For 9 point defects in crystals that contain aluminium, the distance to the site's neighbours and change in volume per atom were computed with EAM using LAMMPS, and the results are collected in the following table.

| crystal | crystal structure | defect | mean distance to neighbours (Å) | change in volume (%) |
|---|---|---|---|---|
| AlFe3 | Fm-3m | 25% Pb | 2.691 | 6.620 |
| Al5Cu2Ag5 | P3m1 | 6.67% Pb | 3.160 | 3.601 |
| Al3Ag | Cmmm | Pb-doped, cell of 32 atoms | 3.005 | 3.209 |
| Al6CuAg | Pmmm | Pd-doped, cell of 32 atoms | 2.827 | 0.337 |
| AlAg | P2/m | Au-doped, cell of 32 atoms | 2.863 | −0.020 |
| Al4Cu | I4/mmm | Fe-doped, cell of 25 atoms | 2.749 | −0.059 |
| Al | fcc | 3.7% Ta | 2.862 | −0.117 |
| Al5CuW2 | Cmmm | Ni-doped, +1.6% biaxial strain in the (110) plane, cell of 32 atoms | 2.745 | −0.185 |
| MgAl7 | R-3m | Ag-doped, cell of 32 atoms | 2.962 | −1.192 |

The changes in volume per atom range from −1.192 % for Ag-doped MgAl7 to 6.620 % for AlFe3 with 25% Pb. No clear relation between distance to the site's neighbours and change in volume per atom is apparent in this table.